Results for crystals that contain phosphorus: Poisson's ratio, mean nearest-neighbour distance, formation energy and minimum optical phonon frequency

The Poisson's ratio, mean nearest-neighbour distance, formation energy and minimum optical phonon frequency in this table rest on calculations with PBEsol in CP2K and cover 10 crystals that contain phosphorus.

| crystal | structure | Poisson's ratio | mean nearest-neighbour distance (Å) | formation energy (eV/atom) | min. optical phonon at Γ (cm⁻¹) |
|---|---|---|---|---|---|
| K4CdAsP | R3m | 0.288 | 2.9461 | −0.37 | 42.5 |
| GaTlAsP | R3m | 0.274 | 2.4544 | −0.06 | 50.1 |
| Hf2P2S | P-3m1 | 0.285 | 2.5714 | −0.94 | 60.4 |
| In2Ni3PBr | R3m | 0.305 | 2.3404 | −0.27 | 86.8 |
| Ta2PC | P6_3/mmc | 0.239 | 2.2903 | −0.88 | 91.6 |
| KPO3 | R3m | 0.290 | 1.7424 | −2.00 | 116.7 |
| TaNbPC | P-6m2 | 0.381 | 2.3126 | −0.12 | 120.7 |
| ZnCuP | half-Heusler | 0.369 | 2.4292 | −0.08 | 123.3 |
| YPtP | half-Heusler | 0.405 | 2.6996 | −1.11 | 145.4 |
| Co2P | antifluorite | 0.291 | 2.2096 | −0.55 | 311.7 |

At 0.405, the Poisson's ratio of YPtP is the highest in the table. The lowest Poisson's ratio belongs to Ta2PC, with 0.239. In most pairs of crystals, the one with the higher Poisson's ratio also has the higher minimum optical phonon frequency.

Compared with Ta2PC, K4CdAsP has a higher Poisson's ratio (0.288 against 0.239) and still a minimum optical phonon frequency that is lower (42.5 cm⁻¹ against 91.6 cm⁻¹). Compare K4CdAsP and Co2P. Their Poisson's ratios almost agree, 0.288 against 0.291, but their minimum optical phonon frequencies differ clearly, 42.5 cm⁻¹ against 311.7 cm⁻¹.